### Table of elastic constant C11, shear modulus and transverse speed of sound for crystals that contain nitrogen

The elastic constant C11, shear modulus and transverse speed of sound given here for 10 crystals that contain nitrogen were calculated, with PET-OMat-S as the method and UPET as the code.

| crystal | structure | C11 (GPa) | shear modulus (GPa) | transverse speed of sound (km/s) |
|---|---|---|---|---|
| Sc2AlGa2N5 | R3m | 399.34 | 106 | 4.48 |
| Nb3CN2 | I4/mmm | 476.23 | 140 | 4.23 |
| HfTiCrN3 | I4mm | 433.60 | 129 | 3.85 |
| GaB2PN2 | P3m1 | 256.90 | 53 | 3.56 |
| Zr2Hf2NbN5 | I4/mmm | 430.71 | 125 | 3.55 |
| TiTaCrN3 | P3m1 | 427.01 | 113 | 3.51 |
| GaIn3N4 | P-43m | 181.14 | 66 | 3.17 |
| GaIn5N6 | P-6m2 | 209.10 | 55 | 2.83 |
| HfNiN2 | I4_1/amd | 394.79 | 64 | 2.48 |
| In2TeN | R-3m | 103.69 | 20 | 1.63 |

As a rule, the shear modulus tends to be higher where the elastic constant C11 is higher. An example that does not fit is GaB2PN2, whose elastic constant C11 (256.90 GPa) is higher than that of GaIn3N4 (181.14 GPa), although its shear modulus (53 GPa) is lower than that of GaIn3N4 (66 GPa). Nb3CN2 has the highest elastic constant C11 in the table, 476.23 GPa, and In2TeN the lowest, 103.69 GPa. Averaged over the 3 crystals that contain indium, the elastic constant C11 is 164.64 GPa. For the rest it is 402.65 GPa.